For 9 crystals of space group P2/m that contain indium, the lattice parameter b and lattice parameter a were calculated with PBE, using Quantum ESPRESSO. The results are given in the following table.

| crystal | b (Å) | a (Å) |
|---|---|---|
| LaAlInAu3 | 4.6021 | 5.55 |
| Y6ScInN8 | 3.4245 | 5.95 |
| Sc2InBN4 | 3.3998 | 5.48 |
| YSc2InN4 | 3.3057 | 5.68 |
| ScInCu2O4 | 3.2925 | 5.73 |
| Sc2GaInN4 | 3.2188 | 5.43 |
| Sc2AlInN4 | 3.1844 | 5.40 |
| AlInCu2O4 | 3.0962 | 5.46 |
| Al5In | 2.9803 | 5.14 |

The lattice parameter a and the lattice parameter b tended to rise together: where the lattice parameter a was larger, the lattice parameter b was usually larger as well. An exception to this tendency was ScInCu2O4: its lattice parameter a was larger than that of LaAlInAu3 (5.73 Å against 5.55 Å), yet its lattice parameter b was smaller (3.2925 Å against 4.6021 Å). The lattice parameter a was largest for Y6ScInN8, at 5.95 Å, and smallest for Al5In, at 5.14 Å. For the rest of the table the mean lattice parameter a was 5.65 Å, whereas for the 4 crystals that contain aluminium it was 5.39 Å.